## Maximum zone-centre phonon frequency without LO shift and effective hole mass for crystals of space group I-4

This section collects maximum zone-centre phonon frequency without LO shift and effective hole mass for 10 crystals of space group I-4. All values are my own LDA results from VASP.

| crystal | max. phonon at Γ, no LO shift (cm⁻¹) | hole mass (mₑ) |
|---|---|---|
| Hf5SiN8 | 818 | 1.446 |
| Mg2SiSnN4 | 782 | 1.066 |
| BiPS4 | 523 | 0.618 |
| TiSnS4 | 432 | 0.707 |
| Al4Sb2AsP | 403 | 0.248 |
| Ga4Sb2AsP | 348 | 0.086 |
| Al2CdTe4 | 333 | 0.267 |
| HfHg2Se4 | 236 | 0.857 |
| Ga2CdTe4 | 222 | 0.183 |
| In2CdTe4 | 179 | 0.150 |

As a rule, a larger effective hole mass goes with a higher maximum zone-centre phonon frequency without LO shift in this table, with some exceptions. HfHg2Se4 and Al4Sb2AsP go against this: HfHg2Se4 has the larger effective hole mass of the two (0.857 mₑ against 0.248 mₑ), yet its maximum zone-centre phonon frequency without LO shift is lower (236 cm⁻¹ against 403 cm⁻¹).

Ga2CdTe4 and Ga4Sb2AsP likewise go against the tendency. Although Ga2CdTe4 has the larger effective hole mass of the two, at 0.183 mₑ versus 0.086 mₑ for Ga4Sb2AsP, its maximum zone-centre phonon frequency without LO shift of 222 cm⁻¹ is lower than that of Ga4Sb2AsP, which is 348 cm⁻¹. Of all entries, Hf5SiN8 shows the largest effective hole mass (1.446 mₑ) and Ga4Sb2AsP the smallest (0.086 mₑ).

The calculations do not establish that each of these crystals can be made, and some of them are purely hypothetical.